## Calculated Young's modulus, mean nearest-neighbour distance, bulk modulus and elastic constant C33 of crystals of space group P3m1

Listed are 16 crystals of space group P3m1 together with their Young's modulus, mean nearest-neighbour distance, bulk modulus and elastic constant C33. The values were calculated in UPET with PET-OMat-S+D3(BJ). It should be kept in mind that calculations of this type say nothing about whether all of these crystals can be made. Some exist only on paper.

| crystal | Young's modulus (GPa) | mean nearest-neighbour distance (Å) | bulk modulus (GPa) | C33 (GPa) |
|---|---|---|---|---|
| In2SeS | 40.0 | 2.5997 | 29.6 | 35.6 |
| HfPtS4 | 68.5 | 2.4618 | 44.8 | 41.1 |
| MgGeN2 | 185.1 | 1.8802 | 133.4 | 299.2 |
| GeSn3Se4S4 | 48.8 | 2.5703 | 36.1 | 30.6 |
| In8Te3Se3S2 | 34.5 | 2.7060 | 27.9 | 40.4 |
| Zr2Sn3Se5S5 | 52.5 | 2.6324 | 35.8 | 34.4 |
| Ga3InTeSe3 | 38.5 | 2.5489 | 28.3 | 36.6 |
| MgZn2Cd3S6 | 54.7 | 2.4096 | 62.6 | 111.2 |
| Ga3InTe4 | 41.0 | 2.6337 | 27.7 | 38.0 |
| ZrHfS4 | 62.5 | 2.5470 | 40.1 | 45.6 |
| Ga2InN3 | 211.2 | 1.9777 | 151.6 | 333.9 |
| In2TeSe | 35.6 | 2.7562 | 26.8 | 35.2 |
| Ga4Se3S | 47.3 | 2.4400 | 32.0 | 40.2 |
| Ga7InTe3Se5 | 41.7 | 2.5333 | 28.4 | 37.5 |
| Al4TeSeS2 | 44.2 | 2.4379 | 30.4 | 36.3 |
| Ge2Sn2SeS7 | 50.1 | 2.5179 | 39.7 | 32.6 |

- At the upper end of the bulk modulus values stands Ga2InN3, with 151.6 GPa. At the lower end stands In2TeSe, with 26.8 GPa.
- For most pairs of crystals in the table, the one with the higher bulk modulus also has the higher Young's modulus.
- Ga3InTeSe3 and Ga3InTe4 illustrate that the relation is not strict: Ga3InTeSe3 has the higher bulk modulus of the two (28.3 GPa against 27.7 GPa), yet the lower Young's modulus (38.5 GPa against 41.0 GPa).